The following data cover 6 crystals of space group Fm-3m that contain palladium. Their lattice parameters a were calculated with PBE, using VASP. Mean atomic masses are taken from the formulae and do not come from the calculations.

| crystal | a (Å) | mean atomic mass (u) |
|---|---|---|
| Sc3Pd | 6.91 | 60.3 |
| Pd3Pt | 6.28 | 128.6 |
| PdSb3 | 7.26 | 117.9 |
| Zr2PdO6 | 7.25 | 42.8 |
| PdB6 | 6.70 | 24.5 |
| Al3Pd | 6.31 | 46.8 |

Judged from this table, lattice parameter a and mean atomic mass are not related in any obvious manner. At 7.26 Å, the lattice parameter a of PdSb3 is the largest in the table. The lattice parameter a of Pd3Pt, at 6.28 Å, is the smallest.